Results for phosphorus-doped crystals: maximum gap near the Fermi level and maximum atomic spin moment

The table lists maximum gap near the Fermi level and maximum atomic spin moment for 10 phosphorus-doped crystals. I calculated every value with r2SCAN, running the unnamed code.

\begin{tabular}{lrrrr}
\hline
crystal & crystal structure & defect & max. gap near the Fermi level (eV) & max. spin moment of an atom (μB) \\
\hline
MgMoO4 & C2/m & P-doped, cell of 48 atoms & 1.5 & 0.403 \\
Li2O & antifluorite & P-doped, cell of 48 atoms & 3.7 & 0.400 \\
MgTa2O6 & P4\_2/mnm & P-doped, cell of 36 atoms & 1.2 & 0.469 \\
ZnGeO3 & Pnma & P-doped, cell of 40 atoms & 0.9 & 0.345 \\
BiFeO3 & R3c & P-doped, cell of 30 atoms & 0.2 & 3.748 \\
BaCu2O2 & I4\_1/amd & P-doped, cell of 30 atoms & 1.1 & 0.215 \\
GaAgSe2 & I-42d & P-doped, cell of 32 atoms & 0.7 & 0.262 \\
CaGe2O5 & Pbam & P-doped, cell of 32 atoms & 1.1 & 0.425 \\
TaBiO4 & P-1 & P-doped, cell of 24 atoms & 1.2 & 0.539 \\
LiNbO3 & R-3 & P-doped, cell of 40 atoms & 1.3 & 0.443 \\
\hline
\end{tabular}

Between the maximum atomic spin moment and the maximum gap near the Fermi level there is no clear connection in these results. Take P-doped MgMoO4 and P-doped Li2O. Their maximum atomic spin moment is almost equal (0.403 μB against 0.400 μB), while their maximum gap near the Fermi level differs clearly (1.5 eV against 3.7 eV).